### The distance to the site's neighbours and density of states near the Fermi level of point defects in crystals that contain tellurium

Below are 10 point defects in crystals that contain tellurium with their distance to the site's neighbours and density of states near the Fermi level, each calculated with PBE+D3(BJ) using the unnamed plane-wave code.

| crystal | crystal structure | defect | mean distance to neighbours (Å) | DOS within 0.4 eV of the Fermi level (states/eV per atom) |
|---|---|---|---|---|
| WMoTe4 | P2_1/m | 3.12% P | 2.47 | 0.3 |
| HfTaTeSe3 | Pm | 12.5% Y | 2.78 | 0.4 |
| V2TeSeS2 | P3m1 | 25% In | 2.99 | 0.6 |
| Ni11Ge2Te4 | P4mm | 12.5% S | 2.20 | 0.6 |
| WMoTe2Se2 | Pm | 25% Sb | 2.78 | 0.4 |
| NbSnTe4 | P2/m | In-doped, cell of 24 atoms | 2.99 | 0.5 |
| W3MoTe4S4 | Pm | Br-doped, cell of 24 atoms | 2.59 | 0.3 |
| W3MoTe8 | Pm | Sb-doped, cell of 24 atoms | 2.80 | 0.3 |
| Hf2Te2SeS | Cm | Br-doped, cell of 24 atoms | 2.78 | 0.2 |
| ZrHfTe2Se2 | P3m1 | 25% Bi | 3.15 | 0.3 |

In this table there is no clear relation between the distance to the site's neighbours and the density of states near the Fermi level. The distance to the site's neighbours is largest for ZrHfTe2Se2 with 25% Bi, with 3.15 Å, and smallest for Ni11Ge2Te4 with 12.5% S, with 2.20 Å. The mean distance to the site's neighbours is 2.90 Å for the 5 crystals that contain selenium and 2.61 Å for all others.